## Poisson's ratio and elastic constant C44 calculated for crystals that contain oxygen

Using UPET, we computed the Poisson's ratio and elastic constant C44 of 13 crystals that contain oxygen at the PET-OMAD-S level. The results are listed in the table.

| crystal | Poisson's ratio | C44 (GPa) |
|---|---|---|
| WO3 (P6/mmm) | 0.2401 | 56.9 |
| Mg6WSeO12 (R-3) | 0.2720 | 79.5 |
| KTaO3 (cubic perovskite) | 0.2426 | 91.9 |
| YAlO3 (P3m1) | 0.3281 | 48.3 |
| Ga2O3 (R-3c) | 0.3089 | 78.1 |
| ScAuO2 (R-3m) | 0.3809 | 14.4 |
| Rb2NbSbO6 (Fm-3m) | 0.2269 | 99.2 |
| WMoO6 (P4/mmm) | 0.2748 | 64.1 |
| InAgO2 (P6_3/mmc) | 0.3843 | 10.4 |
| Ba2CaMoO6 (I4/m) | 0.3083 | 34.3 |
| SrSnO3 (cubic perovskite) | 0.2497 | 80.2 |
| CsO2 (I4/mmm) | 0.3830 | 1.4 |
| MgGeO2 (R-3m) | 0.1856 | 108.6 |

In general, the Poisson's ratio decreases as the elastic constant C44 increases, so that a higher elastic constant C44 mostly goes with a lower Poisson's ratio. For Mg6WSeO12 and WO3 the trend is reversed: Mg6WSeO12 has the higher elastic constant C44 of the two (79.5 GPa against 56.9 GPa), while its Poisson's ratio is higher (0.2720 against 0.2401). The highest elastic constant C44 in the table belongs to MgGeO2 (108.6 GPa) and the lowest elastic constant C44 to CsO2 (1.4 GPa).